**Table of effective hole mass, minimum direct gap and effective electron mass for crystals of four elements**

I calculated the effective hole mass, minimum direct gap and effective electron mass of 12 crystals of four elements with vdW-DF-C09 in SIESTA, and the table below lists the results. I used structures relaxed beforehand with PBEsol. I took the mean atomic mass from the formula, not from the calculations.

<table>
<tr><th>crystal</th><th>structure</th><th>hole mass (mₑ)</th><th>mean atomic mass (u)</th><th>minimum direct gap (eV)</th><th>electron mass (mₑ)</th></tr>
<tr><td>MgZnSn2O6</td><td>R3</td><td>2.06</td><td>42.3</td><td>2.082</td><td>0.231</td></tr>
<tr><td>LuTaGe2O6</td><td>Fm-3m</td><td>0.98</td><td>59.7</td><td>1.202</td><td>0.271</td></tr>
<tr><td>CdPbSb4O12</td><td>P-31m</td><td>1.39</td><td>55.5</td><td>2.198</td><td>0.311</td></tr>
<tr><td>ZnPbSb4O12</td><td>P-31m</td><td>1.46</td><td>52.9</td><td>2.137</td><td>0.315</td></tr>
<tr><td>Sr2ZrPbO6</td><td>P4/m</td><td>1.17</td><td>57.0</td><td>1.545</td><td>0.317</td></tr>
<tr><td>Y2ScInN4</td><td>R3m</td><td>0.42</td><td>49.2</td><td>1.438</td><td>0.361</td></tr>
<tr><td>SrLi2Nb2O7</td><td>I4/mmm</td><td>1.58</td><td>33.3</td><td>1.928</td><td>0.396</td></tr>
<tr><td>ZnGeSn2O6</td><td>R3</td><td>1.74</td><td>47.1</td><td>2.196</td><td>0.460</td></tr>
<tr><td>La2ScInO6</td><td>P2_1/c</td><td>1.19</td><td>53.4</td><td>4.314</td><td>0.834</td></tr>
<tr><td>AlCoBi2O6</td><td>R3</td><td>1.87</td><td>60.0</td><td>0.736</td><td>0.907</td></tr>
<tr><td>Li3InH8N4</td><td>I-4</td><td>2.39</td><td>12.5</td><td>1.277</td><td>1.133</td></tr>
<tr><td>Li3TlH8N4</td><td>I-4</td><td>2.77</td><td>18.1</td><td>1.716</td><td>1.264</td></tr>
</table>

There is no clear trend linking the minimum direct gap to the effective electron mass across these rows. Of all rows, La2ScInO6 shows the largest minimum direct gap, at 4.314 eV. The smallest minimum direct gap belongs to AlCoBi2O6, at 0.736 eV.